The table below gives the band gap and ionisation energy of 16 films with (110) faces. All values come from HSE06@PBE calculations carried out in GPAW 26.7.0. All structures enter these calculations after a prior relaxation with PBEsol.

```
crystal	crystal structure	film	band gap (eV)	ionisation energy (eV)
ZnF2(110)	rutile	6.7 Å	5.83	10.5
Mg2As2O7(110)	C2/m	10.2 Å	5.42	9.1
Li2GeO3(110)	Cmc2_1	14.3 Å	5.22	7.4
NaSi2N3(110)	Cmc2_1	14.3 Å	4.33	5.3
Li2S(110)	antifluorite	4.0 Å	4.31	5.9
Cd2As2O7(110)	C2/m	10.9 Å	3.64	8.6
CaGeN2(110)	I-42d	7.7 Å	3.15	5.4
ZrSiO4(110)	F-43m	8.8 Å	2.86	7.2
C(110)	diamond	15.1 Å, H-capped	2.71	3.5
GaAgTe2(110)	I-42d	4.4 Å	2.56	6.0
CdTe(110)	–	9 Å, Te at the surface	2.15	5.7
PbSe(110)	–	9 Å, Pb at the surface	1.60	5.1
SnSeS(110)	Imma	10.6 Å	1.31	6.4
Sn7Se5S2(110)	C2/m	8.1 Å	1.23	5.0
PbTe(110)	rock salt	18.2 Å	1.09	4.9
InB3P4C8(110)	–	11 Å, In at the surface	0.70	4.9
```

Among these crystals, ZnF2(110) has the highest ionisation energy, 10.5 eV, and C(110) the lowest, 3.5 eV. Crystals with a larger band gap mostly have a higher ionisation energy as well.

NaSi2N3(110) and SnSeS(110) depart from the trend. With a band gap of 4.33 eV, NaSi2N3(110) exceeds SnSeS(110) (1.31 eV), yet the ionisation energy of NaSi2N3(110), 5.3 eV, is lower than that of SnSeS(110), 6.4 eV. The 4 crystals that contain oxygen have a mean ionisation energy of 8.1 eV, the others one of 5.7 eV.